The table below lists the density of states near the Fermi level and maximum atomic spin moment of 10 films that contain iron, all calculated with PW91 in VASP 6.6.1. All structures were relaxed with PBE before these calculations.

| crystal | crystal structure | film | DOS within 0.2 eV of the Fermi level (states/eV per atom) | max. spin moment of an atom (μB) |
|---|---|---|---|---|
| Fe3Pt(111) | Cu3Au type | 8.6 Å | 1.246 | 2.8 |
| Fe2Ni(001) | I4/mmm | 11.1 Å | 0.976 | 2.8 |
| FeCo5Ru(100) | – | 8 Å, Ru at the surface | 1.446 | 2.6 |
| Fe7Os2C3(100) | – | 8 Å, Os at the surface | 1.230 | 2.2 |
| Fe3C(100) | – | 8 Å, Fe at the surface | 0.988 | 2.7 |
| FeCl2(100) | rutile | 14.9 Å | 1.062 | 3.5 |
| Fe2Co5(100) | – | 8 Å, Fe at the surface | 1.268 | 2.9 |
| FeB(001) | Pnma | 8.0 Å | 0.693 | 1.9 |
| FeNi(11-20) | R-3m | 8.8 Å | 1.107 | 2.9 |
| FeCo(010) | P2_1/m | 16.0 Å | 0.983 | 2.7 |

No consistent trend links the maximum atomic spin moment to the density of states near the Fermi level in these data. Of all the crystals listed, FeCl2(100) has the largest maximum atomic spin moment (3.5 μB) and FeB(001) the smallest (1.9 μB).